# Crystals of 5 elements and their calculated band gaps

Calculations with VASP at the PBEsol+D3(BJ) level yielded the band gaps reported below for 11 crystals of 5 elements. The crystal structures used in these calculations had previously been relaxed at the r2SCAN+D3(BJ) level. The mean atomic mass given in the table follows from the composition alone and does not depend on the calculations.

| crystal | band gap (eV) | mean atomic mass (u) |
|---|---|---|
| H10C14SNO (P2_1/c) | 1.174 | 9 |
| H9C12S2NO (P2_1/c) | 2.586 | 10 |
| CuH12C4N20F2 (P4nc) | 0.906 | 11 |
| CuH12C4N20Cl2 (P4nc) | 0.718 | 12 |
| H3C4S2NO (P-1) | 1.101 | 13 |
| CuH12C4Br2N20 (P4nc) | 0.549 | 14 |
| CuH12C4I2N20 (P4nc) | 0.456 | 17 |
| H3Se2C4NO (P-1) | 0.659 | 22 |
| Te2H3C4NO (P-1) | 0.000 | 31 |
| Al2Ga6Te3Se3S2 (Pm) | 0.826 | 72 |
| Cu2Bi2SeSO2 (P4mm) | 0.382 | 86 |

Across the table, the band gap generally runs opposite to the mean atomic mass: where the mean atomic mass is higher, the band gap is usually smaller. This trend does not hold for every pair, however. Of Al2Ga6Te3Se3S2 and CuH12C4Br2N20, Al2Ga6Te3Se3S2 has the higher mean atomic mass (72 u against 14 u), yet its band gap (0.826 eV) is larger than that of CuH12C4Br2N20 (0.549 eV). A mean band gap of 1.214 eV is found for the 5 crystals that contain sulfur, against 0.548 eV for the remaining crystals. Among the crystals in the table, H9C12S2NO has the largest band gap (2.586 eV), whereas Te2H3C4NO has the smallest (0.000 eV).